This table covers 11 crystals of space group P4/mmm. For each it gives degree of spin polarisation near the Fermi level and volume per atom, as calculated with vdW-DF-C09 using SIESTA.

| crystal | degree of spin polarisation (%) | volume per atom (Å³) |
|---|---|---|
| CrCdO2 | 78 | 11.882 |
| Fe2CoRh | 66 | 12.042 |
| CoCu3 | 63 | 11.229 |
| CoPt | 62 | 12.993 |
| FePbCO2 | 36 | 11.631 |
| CoMo3 | 17 | 14.294 |
| CaFeCO2 | 8 | 10.865 |
| Fe3Co | 7 | 11.097 |
| SrFeCO2 | 4 | 11.530 |
| BaFeCO2 | 4 | 12.426 |
| Ba2ZrRuO6 | 3 | 13.715 |

Knowing the volume per atom of a crystal here says little about its degree of spin polarisation near the Fermi level. The table can be split by whether the crystals contain iron. The 6 that do have a mean volume per atom of 11.598 Å³. The others have a mean of 12.823 Å³. Not all of these crystals may be possible to make. The calculations do not show this. Some are known only on paper.